## Results for crystals of space group R-3: band gap and maximum lasting d-shell moment

For 7 crystals of space group R-3, the band gap and maximum lasting d-shell moment were calculated with PBEsol+DMFT, using w2dynamics, and are collected in the table below. All crystal structures had first been relaxed with r2SCAN, and the calculations start from these. DMFT describes the paramagnet at 600 K.

<table>
<tr><th>crystal</th><th>band gap (eV)</th><th>max. lasting moment of a d shell (μB)</th></tr>
<tr><td>NiMoO3</td><td>0.00</td><td>1.73</td></tr>
<tr><td>CoPtF6</td><td>2.47</td><td>2.90</td></tr>
<tr><td>TiNiO3</td><td>3.20</td><td>1.84</td></tr>
<tr><td>TiZnO3</td><td>4.00</td><td>0.04</td></tr>
<tr><td>CuGeO3</td><td>4.43</td><td>0.93</td></tr>
<tr><td>MgTiO3</td><td>4.83</td><td>0.00</td></tr>
<tr><td>CaTiO3</td><td>4.94</td><td>0.00</td></tr>
</table>

Crystals with a larger band gap tend to have a smaller maximum lasting d-shell moment, though not without exception. An exception can be seen in CoPtF6 and NiMoO3. With a band gap of 2.47 eV against 0.00 eV, CoPtF6 has the larger band gap, and still its maximum lasting d-shell moment is larger: 2.90 μB against 1.73 μB for NiMoO3. Averaged over the 4 crystals that contain titanium, the maximum lasting d-shell moment comes to 0.47 μB, compared with 1.85 μB for the rest.